**Poisson's ratio and band gap of crystals that contain tellurium**

We calculate the Poisson's ratio and band gap of 9 crystals that contain tellurium. We use PBEsol and run the calculations in the unnamed code. The table below shows the results.

| crystal | structure | Poisson's ratio | band gap (eV) |
|---|---|---|---|
| Sn6Te5Se | C2/m | 0.246 | 0.0 |
| PdTe2 | Pa-3 | 0.354 | 0.0 |
| Sc5GeTe4 | I4/m | 0.273 | 0.0 |
| AlCu2AgTe4 | I-42m | 0.427 | 0.0 |
| Cd4Te2SeS | P2/m | 0.321 | 0.0 |
| AlGa2Cd3Bi3Te3 | Cm | 0.309 | 0.0 |
| AlGaCu2Te4 | I-4 | 0.301 | 0.7 |
| Zn2Cd4TeS5 | C2 | 0.347 | 0.9 |
| ZnAl2Te4 | P-42m | 0.259 | 1.5 |

At the top of the Poisson's ratio scale stands AlCu2AgTe4, with 0.427. At the bottom stands Sn6Te5Se, with 0.246. We find no clear link between the Poisson's ratio and the band gap in these crystals.